Computed Fermi velocity and formation energy for crystals of space group P-6m2

The following table contains calculated values of the Fermi velocity and formation energy for 13 crystals of space group P-6m2. The calculations were performed in the unnamed plane-wave code with r2SCAN.

```json
[
  {"crystal": "HfNbC2", "mean Fermi velocity (×10⁵ m/s)": 3.22, "formation energy (eV/atom)": -0.27},
  {"crystal": "Au2PtIr", "mean Fermi velocity (×10⁵ m/s)": 3.35, "formation energy (eV/atom)": 0.27},
  {"crystal": "Ni2SeS", "mean Fermi velocity (×10⁵ m/s)": 3.58, "formation energy (eV/atom)": -0.30},
  {"crystal": "TiGa2Ag", "mean Fermi velocity (×10⁵ m/s)": 3.90, "formation energy (eV/atom)": -0.20},
  {"crystal": "ZrWSi2", "mean Fermi velocity (×10⁵ m/s)": 4.18, "formation energy (eV/atom)": -0.21},
  {"crystal": "HfWSi2", "mean Fermi velocity (×10⁵ m/s)": 4.53, "formation energy (eV/atom)": -0.18},
  {"crystal": "TiWSi2", "mean Fermi velocity (×10⁵ m/s)": 4.64, "formation energy (eV/atom)": -0.24},
  {"crystal": "NbMoN2", "mean Fermi velocity (×10⁵ m/s)": 4.76, "formation energy (eV/atom)": -0.84},
  {"crystal": "TiAlW", "mean Fermi velocity (×10⁵ m/s)": 5.31, "formation energy (eV/atom)": -0.07},
  {"crystal": "SrPtSb", "mean Fermi velocity (×10⁵ m/s)": 6.50, "formation energy (eV/atom)": -1.08},
  {"crystal": "HfAlW", "mean Fermi velocity (×10⁵ m/s)": 6.52, "formation energy (eV/atom)": 0.14},
  {"crystal": "AlCu3", "mean Fermi velocity (×10⁵ m/s)": 8.89, "formation energy (eV/atom)": -0.06},
  {"crystal": "Al3Ag", "mean Fermi velocity (×10⁵ m/s)": 9.72, "formation energy (eV/atom)": 0.01}
]
```

From these data, no systematic connection between formation energy and Fermi velocity can be identified. Averaged over the 4 crystals that contain aluminium, the Fermi velocity is 7.61 ×10⁵ m/s. For the others, the average is 4.30 ×10⁵ m/s.